### Crystals of space group Pm-3m that contain carbon: density, lattice parameter a and density of states near the Fermi level

Here you find calculated density, lattice parameter a and density of states near the Fermi level for 8 crystals of space group Pm-3m that contain carbon. The method is r2SCAN, and the program is VASP.

| crystal | density (g/cm³) | a (Å) | DOS within 0.2 eV of the Fermi level (states/eV per atom) |
|---|---|---|---|
| ZnNi3C | 8.1 | 3.737 | 0.8 |
| HgPd3C | 12.1 | 4.177 | 0.7 |
| Ti3CdC | 5.9 | 4.227 | 0.7 |
| Ga4C | 6.1 | 4.305 | 0.4 |
| Ti4C3N | 5.0 | 4.306 | 0.2 |
| Hf4C3N | 13.0 | 4.603 | 0.2 |
| Sc4C3N | 3.8 | 4.643 | 0.6 |
| Zr4C3N | 6.7 | 4.681 | 0.2 |

As a rule, a larger lattice parameter a comes with a lower density of states near the Fermi level. There may be exceptions. Compare Sc4C3N (lattice parameter a 4.643 Å, density of states near the Fermi level 0.6 states/eV per atom) with Ti4C3N (lattice parameter a 4.306 Å, density of states near the Fermi level 0.2 states/eV per atom). Sc4C3N has the larger lattice parameter a, yet the higher density of states near the Fermi level. Split the table into two groups. The 4 crystals that contain nitrogen have a mean density of states near the Fermi level of 0.3 states/eV per atom. The rest have a mean of 0.7 states/eV per atom.